Crystals that contain silicon: computed volume per atom and density

The following volume per atom and density of 9 crystals that contain silicon were calculated with VASP 6.6.1 at the optB88-vdW level. Mean atomic masses are taken from the formulas, not from the calculations.

| crystal | structure | mean atomic mass (u) | volume per atom (Å³) | density (g/cm³) |
|---|---|---|---|---|
| SrAlSiH | P3m1 | 36 | 19.09 | 3.125 |
| FeCoSi4 | R-3m | 38 | 13.02 | 4.827 |
| TiSi | Cmmm | 38 | 14.71 | 4.286 |
| Co2NiRuSi8 | Cm | 42 | 13.64 | 5.098 |
| SiGe | P3m1 | 50 | 21.93 | 3.814 |
| WSi2 | I4/mmm | 80 | 13.82 | 9.614 |
| LuRu2Si2 | I4/mmm | 87 | 16.36 | 8.793 |
| TiReSi | P-62m | 87 | 14.53 | 9.986 |
| CoPtSi | P6_3/mmc | 94 | 12.78 | 12.222 |

Where the volume per atom is larger, the density is mostly lower. The tendency does not hold for TiReSi and FeCoSi4. With a larger volume per atom (14.53 Å³ against 13.02 Å³), TiReSi still has a higher density (9.986 g/cm³ against 4.827 g/cm³).

Heavier atoms make TiReSi denser than FeCoSi4 even though its volume per atom is larger. The mean atomic masses are 87 u and 38 u, and density is the mean atomic mass divided by the volume per atom. The mean volume per atom is 13.15 Å³ for the 3 crystals that contain cobalt and 16.74 Å³ for all others. Among these crystals, the largest volume per atom belongs to SiGe and the smallest volume per atom to CoPtSi. With volumes per atom of 13.64 Å³ and 13.82 Å³, Co2NiRuSi8 and WSi2 are almost alike in volume per atom, yet their densities differ clearly: 5.098 g/cm³ against 9.614 g/cm³.